Listed are 9 point defects in crystals that contain oxygen with their maximum gap near the Fermi level and maximum atomic spin moment, as calculated with PBEsol+D3(BJ) in SIESTA 5.4.2. All structures had been relaxed with r2SCAN before these calculations.

```
crystal      crystal structure                                      defect  max. gap near the Fermi level (eV)  max. spin moment of an atom (μB)
KAlSiO4                   P31c                  Ga-doped, cell of 42 atoms                                4.40                              0.19
Li14P2N6O3                 P-3  Li vacancy (9-fold site), cell of 24 atoms                                3.83                              0.20
Na2Zn2O3                P2_1/c                Zn vacancy, cell of 27 atoms                                1.51                              0.33
Na2H6SeSO10                 P1                  Pb-doped, cell of 40 atoms                                2.18                              0.37
MgZn5O6                   C222  Zn vacancy (site 3 of 3), cell of 23 atoms                                1.28                              0.39
Al2O3                     R-3c                   P-doped, cell of 40 atoms                                2.70                              0.52
Ga2O3                     Ia-3  Ga vacancy (site 1 of 2), cell of 39 atoms                                2.05                              0.60
GeSn3O8                   Pmmm                   N-doped, cell of 24 atoms                                0.47                              0.74
SrO                  rock salt                  Si-doped, cell of 32 atoms                                0.95                              1.00
```

Of the crystals listed, Ga-doped KAlSiO4 has the largest maximum gap near the Fermi level (4.40 eV) and N-doped GeSn3O8 the smallest maximum gap near the Fermi level (0.47 eV). In most cases, the maximum gap near the Fermi level decreases as the maximum atomic spin moment increases. An exception: the maximum atomic spin moment of P-doped Al2O3 is larger than that of the Zn vacancy in Na2Zn2O3 (0.52 μB against 0.33 μB), whereas its maximum gap near the Fermi level is larger (2.70 eV against 1.51 eV).